The following table gives band gap, ionisation energy and electron affinity for 11 films that contain oxygen. Each value is a calculated one. The method is LDA, and the program is VASP 6.6.1. The geometries come from an earlier relaxation with HSE06.

| crystal | crystal structure | film | band gap (eV) | ionisation energy (eV) | electron affinity (eV) |
|---|---|---|---|---|---|
| SrTa2O6(11-20) | P-31m | 10.6 Å | 4.17 | 7.9 | 3.72 |
| HfO2(100) | P2_1/c | 5.0 Å | 3.56 | 7.7 | 4.09 |
| HfGeO4(101) | I4_1/a | 13.2 Å | 3.43 | 6.5 | 3.08 |
| ZrGe2O6(10-11) | P-31m | 12.4 Å | 3.17 | 7.4 | 4.23 |
| K2Ge2Pb2O7(10-10) | P-3 | 15.0 Å | 2.46 | 5.0 | 2.53 |
| SiGeN2O(010) | Cc | 8.5 Å | 2.39 | 6.8 | 4.42 |
| CaSnO3(10-11) | R-3 | 9.1 Å | 2.20 | 5.4 | 3.15 |
| GaBiTeO6(11-20) | P312 | 10.4 Å | 2.20 | 7.3 | 5.14 |
| CaO2(010) | C2/c | 5.3 Å | 1.68 | 3.4 | 1.71 |
| SrW2O6(010) | C2/m | 8.8 Å | 1.62 | 6.2 | 4.61 |
| Zn2GaNO2(100) | Cmc2_1 | 9.6 Å | 1.44 | 5.9 | 4.47 |

There is a trend between the ionisation energy and the band gap. Crystals with a higher ionisation energy mostly show a larger band gap. SrW2O6(010) and K2Ge2Pb2O7(10-10) break the pattern. The ionisation energy is 6.2 eV for SrW2O6(010) and 5.0 eV for K2Ge2Pb2O7(10-10). The band gap is 1.62 eV for SrW2O6(010) and 2.46 eV for K2Ge2Pb2O7(10-10), so that of SrW2O6(010) is smaller. GaBiTeO6(11-20) and HfGeO4(101) are another exception. GaBiTeO6(11-20) has the higher ionisation energy, with 7.3 eV against 6.5 eV. Yet its band gap is smaller than that of HfGeO4(101), with 2.20 eV against 3.43 eV. Of all crystals here, SrTa2O6(11-20) has the largest band gap, with 4.17 eV. At the other end is Zn2GaNO2(100), with 1.44 eV.